**Results for films that contain silicon: electron affinity, minimum direct gap and ionisation energy**

The table lists the calculated electron affinity, minimum direct gap and ionisation energy of 17 films that contain silicon. All values were obtained with PBE0@PBE in GPAW. The geometries were not relaxed in these calculations but had been optimized earlier with PBE.

```
crystal	crystal structure	film	electron affinity (eV)	minimum direct gap (eV)	ionisation energy (eV)
Si2GeN4(010)	P2_1/m	6.0 Å	3.8	3.559	7.4
HfSiO4(110)	F-43m	5.8 Å	3.7	3.443	7.1
SiCO4(010)	Cc	7.8 Å	1.8	8.538	10.3
Y2Si2O7(110)	C2/m	10.8 Å	1.4	6.626	8.0
LiAgSi4N6(110)	–	9 Å, Ag at the surface	2.1	4.937	6.1
Si2CN4(100)	Aea2	8.3 Å	2.0	5.848	7.8
SnSiO4(010)	Cmmm	6.5 Å	5.3	3.950	9.3
ZnSiN2(11-20)	P3m1	4.6 Å	3.7	3.236	7.0
MgSiO3(10-11)	R-3	7.9 Å	1.7	5.572	7.3
SiGe(110)	zinc blende	11.9 Å, H-capped	2.9	2.333	5.2
SiGe6(001)	C2/m	9.2 Å, H-capped	3.0	2.361	5.1
SiO2(100)	rutile	16.9 Å	3.0	7.272	10.3
SiGeO4(100)	Cmmm	9.2 Å	4.8	4.851	9.6
SiGeN2O(100)	P2_1	9.7 Å	3.1	5.142	8.1
SiSnC2(11-20)	P6_3mc	6.7 Å	3.9	2.081	5.8
ZrSiO4(110)	I4_1/amd	7.1 Å	2.6	6.885	9.4
SiGe5(100)	I-4m2	8.1 Å, H-capped	2.9	2.382	5.2
```

In general, a larger minimum direct gap is accompanied by a higher ionisation energy. An exception to this trend is Y2Si2O7(110): its minimum direct gap is larger than that of SiGeO4(100) (6.626 eV vs 4.851 eV), yet its ionisation energy is lower (8.0 eV vs 9.6 eV). Another deviation is observed for MgSiO3(10-11) and SnSiO4(010). The larger minimum direct gap is obtained for MgSiO3(10-11) (5.572 eV, against 3.950 eV for SnSiO4(010)), but the ionisation energy of MgSiO3(10-11), 7.3 eV, is lower than the value of 9.3 eV obtained for SnSiO4(010). Comparable values of the minimum direct gap are obtained for LiAgSi4N6(110) and SiGeO4(100) (4.937 eV and 4.851 eV). Their ionisation energies, however, are clearly different: 6.1 eV for LiAgSi4N6(110) and 9.6 eV for SiGeO4(100).